Effective electron mass, band gap and volume per atom across crystals that contain hafnium

For 9 crystals that contain hafnium, the table gives effective electron mass, band gap and volume per atom. Everything in it was computed with TPSS in VASP. Mean atomic mass is just worked out from the formula, so it isn't a computed result like the other columns.

\begin{tabular}{lrrrrr}
\hline
crystal & structure & electron mass (mₑ) & band gap (eV) & mean atomic mass (u) & volume per atom (Å³) \\
\hline
Sr2ZrHfO6 & I4/m & 0.66 & 3.95 & 54 & 13.9 \\
HfWO5 & Pmn2\_1 & 0.72 & 0.93 & 63 & 14.5 \\
Hf2SeN2 & P-3m1 & 0.42 & 0.66 & 93 & 15.0 \\
Ba3HfTi2O9 & Amm2 & 1.78 & 2.49 & 55 & 13.6 \\
Hf3Si3N8 & R3 & 1.02 & 2.82 & 52 & 11.7 \\
HfSi2GeO8 & P3 & 0.68 & 4.78 & 36 & 19.1 \\
HfGeO4 & Cmmm & 0.32 & 1.62 & 53 & 11.2 \\
Hf2SN2 & P-3m1 & 0.44 & 0.93 & 83 & 14.3 \\
HfPbO3 & cubic perovskite & 0.26 & 2.47 & 87 & 14.1 \\
\hline
\end{tabular}

There is a general tendency for the band gap to be smaller where the mean atomic mass is higher, with some exceptions. One exception is Ba3HfTi2O9 compared with HfGeO4: the mean atomic mass of Ba3HfTi2O9 is higher (55 u against 53 u), but its band gap is larger, at 2.49 eV against 1.62 eV.

For the 6 crystals that contain oxygen, the mean band gap is 2.71 eV. For all the others it is 1.47 eV. The band gap ranges from 0.66 eV for Hf2SeN2 up to 4.78 eV for HfSi2GeO8.